### The defect formation energy and maximum shift of a host atom of point defects in crystals that contain tin

This table collects 12 point defects in crystals that contain tin together with their defect formation energy and maximum shift of a host atom. The values come from calculations with MACE-MPA-0, run in MACE.

| crystal | crystal structure | defect | defect formation energy (eV) | max. shift of a host atom (Å) |
|---|---|---|---|---|
| Si3Ge10Sn3 | Imm2 | Ge-on-Sn antisite (next to 2 Ge and 2 Si), cell of 32 atoms | −0.1 | 0.13 |
| Ge3SnPb2 | I-4m2 | Ge-on-Sn antisite, cell of 30 atoms | 0.1 | 0.16 |
| ZnSnN2 | P-6m2 | O interstitial, cell of 33 atoms | 0.2 | 0.68 |
| CuPd2Sn | Pmmm | Sn-on-Cu antisite (next to 2 Cu, 6 Pd and 4 Sn), cell of 32 atoms | 0.3 | 0.19 |
| Si2GeSn | Pmm2 | Sn vacancy, +1.5% biaxial strain in the (001) plane, cell of 31 atoms | 1.8 | 0.57 |
| SnPb3Se4 | Pmn2_1 | Pb-on-Se antisite (site 3 of 3), cell of 32 atoms | 2.3 | 0.29 |
| Nb4Co4Sn3Pb | P-43m | Co vacancy, cell of 23 atoms | 2.3 | 0.15 |
| Si3Ge2SnN8 | Pm | Sn-on-Si antisite (site 3 of 3), cell of 28 atoms | 2.9 | 0.25 |
| BaSnO3 | P4/mmm | O vacancy (site 1 of 2), −3% biaxial strain in the (001) plane, cell of 29 atoms | 3.6 | 0.33 |
| TiSnPb2O6 | I4mm | Sn interstitial, cell of 31 atoms | 5.4 | 0.87 |
| GeSnO4 | Pnc2 | Ge vacancy, cell of 23 atoms | 10.6 | 0.25 |
| GeSn3O8 | Cmmm | Sn vacancy (site 1 of 2), cell of 47 atoms | 10.7 | 0.14 |

The maximum shift of a host atom runs from 0.13 Å for the Ge-on-Sn antisite in Si3Ge10Sn3 up to 0.87 Å for the Sn interstitial in TiSnPb2O6. In this table, the defect formation energy and the maximum shift of a host atom are not related in any clear way. The defect energies are for neutral defects, with atoms exchanged with the pure elements.